## Computed maximum atomic spin moment and degree of spin polarisation near the Fermi level of crystals that contain silicon

We calculate the maximum atomic spin moment and degree of spin polarisation near the Fermi level of 12 crystals that contain silicon with PBE, using FLEUR MaX-R8.1, and collect the results in the table below. We compute the mean atomic mass from the formula rather than from the simulations.

| crystal | structure | mean atomic mass (u) | max. spin moment of an atom (μB) | degree of spin polarisation (%) |
|---|---|---|---|---|
| CoNi2Ir3Si3 | P3m1 | 93.03 | 1.9 | 19 |
| Mn6AlSi | Pm-3 | 48.09 | 0.5 | 31 |
| MnAuSi | half-Heusler | 93.33 | 3.9 | 94 |
| V2NiPt3Si2 | Pm | 100.25 | 0.9 | 6 |
| Fe2Si | P-3m1 | 46.59 | 2.6 | 58 |
| NdAlSi | I4_1md | 66.44 | 3.3 | 94 |
| CoNi2Pt3Si3 | P3m1 | 93.98 | 1.9 | 46 |
| Fe2CoSi | P4/mmm | 49.68 | 2.2 | 51 |
| YCo4Si | P-6m2 | 58.79 | 1.5 | 62 |
| TmCo2Si2 | I4/mmm | 68.59 | 1.4 | 82 |
| Zr2VPd3Si3 | Amm2 | 70.77 | 1.0 | 17 |
| HfCoSi | half-Heusler | 88.50 | 0.4 | 30 |

In most cases a larger maximum atomic spin moment comes with a higher degree of spin polarisation near the Fermi level. Fe2CoSi departs from this tendency. Its maximum atomic spin moment is larger than that of TmCo2Si2 (2.2 μB against 1.4 μB), but its degree of spin polarisation near the Fermi level is lower (51 % against 82 %). For the 3 crystals that contain nickel, the mean degree of spin polarisation near the Fermi level is 24 %, compared with 58 % for the rest.